Films with (100) faces that contain oxygen compared by mean nearest-neighbour distance and band gap

The table lists the mean nearest-neighbour distance and band gap of 11 films with (100) faces that contain oxygen, calculated with PBE in CP2K.

```
crystal            crystal structure                     film  mean nearest-neighbour distance (Å)  band gap (eV)
SnO2(100)                     rutile                    9.7 Å                                 2.08          1.087
Ta3W3S2O10(100)                    –   10 Å, S at the surface                                 2.05          0.000
HfO2(100)                   P4_2/nmc                   12.6 Å                                 2.04          3.721
ZrO2(100)                   P4_2/mnm                    9.8 Å                                 2.02          3.882
LaTaO4(100)                    I-4m2                    6.0 Å                                 2.00          1.763
IrO2(100)                     rutile                   11.4 Å                                 1.97          0.000
RuO2(100)                     rutile                    4.5 Å                                 1.91          0.000
TiO2(100)                   P4_2/mnm                   11.5 Å                                 1.89          2.006
Si2Ge2SbN3O2(100)                  –  10 Å, Sb at the surface                                 1.82          1.028
Al2O3(100)                         –  12 Å, Al at the surface                                 1.80          4.382
TaSi2BiO8(100)                 I-4m2                    3.4 Å                                 1.72          1.917
```

Sorting by mean nearest-neighbour distance does not sort the crystals by band gap in any clear way. The mean nearest-neighbour distance ranges from 1.72 Å for TaSi2BiO8(100) to 2.08 Å for SnO2(100).